Crystals of space group C2/m: density, shear modulus, Debye temperature and mean nearest-neighbour distance

For 16 crystals of space group C2/m, the density, shear modulus, Debye temperature and mean nearest-neighbour distance were computed at the MACE-MPA-0 level with MACE. The results are collected in the table.

| crystal | density (g/cm³) | shear modulus (GPa) | elastic Debye temperature (K) | mean nearest-neighbour distance (Å) |
|---|---|---|---|---|
| Nb2W5 | 15.788 | 120 | 361.1 | 2.77 |
| FeCoW4B4 | 14.249 | 204 | 574.3 | 2.10 |
| Hf2CrN3 | 11.680 | 88 | 414.7 | 2.16 |
| NiAg2Hg | 11.524 | 21 | 176.0 | 2.72 |
| Zr3Hf2N5 | 9.691 | 130 | 531.7 | 2.26 |
| TaNb4C5 | 8.939 | 186 | 671.3 | 2.24 |
| CoCu | 8.880 | 70 | 411.8 | 2.46 |
| NiCu6 | 8.807 | 52 | 354.4 | 2.54 |
| NbAs2 | 7.434 | 76 | 402.6 | 2.61 |
| Li3GaIn2O6 | 5.408 | 51 | 460.7 | 2.09 |
| Sc2InCu3O6 | 5.005 | 37 | 380.4 | 1.93 |
| Sc3GaN4 | 4.899 | 121 | 737.9 | 2.21 |
| Ba2Cu2O3 | 4.864 | 16 | 213.8 | 2.02 |
| Cd2SeSO8 | 4.394 | 23 | 308.8 | 1.70 |
| Al7Ni | 3.360 | 27 | 383.7 | 2.68 |
| Mg2Zn2SiGeS8 | 3.271 | 24 | 334.1 | 2.38 |

The highest Debye temperature in the table is found for Sc3GaN4 (737.9 K), the lowest for NiAg2Hg (176.0 K). Crystals with a higher Debye temperature tend to have a higher shear modulus as well.

This tendency is not followed by Li3GaIn2O6 and Nb2W5. Although Li3GaIn2O6 has the higher Debye temperature (460.7 K against 361.1 K), its shear modulus is lower (51 GPa against 120 GPa). When the 3 crystals that contain nitrogen are taken separately, their mean Debye temperature is 561.4 K, against 387.2 K for all others.

Calculations of this kind do not show whether all of these crystals can be made. Some of them exist only on paper.